### Table of bulk modulus and band gap for crystals of space group P-6m2 that contain beryllium

What follows are calculated bulk modulus and band gap for 7 crystals of space group P-6m2 that contain beryllium. I did the calculations in VASP at the PBEsol level. I added the mean atomic mass for comparison, but it comes straight from the formula rather than from the calculations.

```
crystal,mean atomic mass (u),bulk modulus (GPa),band gap (eV)
K2Be2BiAs,63,34.2,0.21
Na2Be3S4,22,38.3,2.34
Li2Be2SbAs,38,44.8,0.80
K2Be2AsP,34,45.1,0.79
La2Be3As4,67,62.7,0.00
Y2Be3As4,56,68.0,0.00
MgBe7,11,99.8,0.00
```

Where the bulk modulus is higher, the band gap is mostly smaller. An exception I noticed is Li2Be2SbAs: its bulk modulus of 44.8 GPa is above the 34.2 GPa of K2Be2BiAs, but its band gap, 0.80 eV, is larger than the 0.21 eV I get for K2Be2BiAs.